Below you find the density and volume per atom of 13 crystals that contain oxygen. None of these values were measured. They were calculated with PBEsol in GPAW 26.7.0. The mean atomic mass was not computed by the program. It is simply worked out from the formula.

| crystal | mean atomic mass (u) | density (g/cm³) | volume per atom (Å³) |
|---|---|---|---|
| NaMgVO4 (Cmcm) | 23.18 | 3.23 | 11.9 |
| Y4MgP4O (P-43m) | 51.98 | 4.13 | 20.9 |
| LaScSi2O7 (C2) | 32.00 | 4.17 | 12.7 |
| ZrTi3O8 (Amm2) | 30.23 | 4.67 | 10.8 |
| CaSbAsO6 (P312) | 36.97 | 4.92 | 12.5 |
| MgNiO2 (R-3m) | 28.75 | 5.24 | 9.1 |
| LaYSc2O6 (P4/mmm) | 41.37 | 5.38 | 12.8 |
| Li2TaNbO6 (R3) | 38.37 | 6.01 | 10.6 |
| SrSnO3 (cubic perovskite) | 50.87 | 6.33 | 13.3 |
| ZrHfTiGeO8 (Pm) | 43.18 | 6.37 | 11.3 |
| Ba2NbInO6 (P4/mmm) | 57.84 | 6.73 | 14.3 |
| HfIn2Cu2SnO8 (Imm2) | 55.85 | 7.28 | 12.7 |
| VPb2BiO6 (P4/mmm) | 77.03 | 9.13 | 14.0 |

- Which crystal has the highest density? The answer is VPb2BiO6, with 9.13 g/cm³. The lowest density is found for NaMgVO4, with 3.23 g/cm³.
- Now compare the mean atomic mass with the density. Crystals with a higher mean atomic mass mostly have a higher density as well. This is a tendency, not a strict rule.
- Here is one exception. The mean atomic mass of Y4MgP4O is 51.98 u, and that of MgNiO2 is 28.75 u. So Y4MgP4O has the higher mean atomic mass. But the density of Y4MgP4O is lower: 4.13 g/cm³, compared with 5.24 g/cm³ for MgNiO2.
- Density depends on two things. One is the mean atomic mass. The other is the volume per atom. The atoms of Y4MgP4O are heavier than those of MgNiO2. But they also take up more room, 20.9 Å³ against 9.1 Å³. That larger volume is why Y4MgP4O is the less dense crystal.

A calculation does not prove that a crystal can be made. Some of these crystals exist only on paper.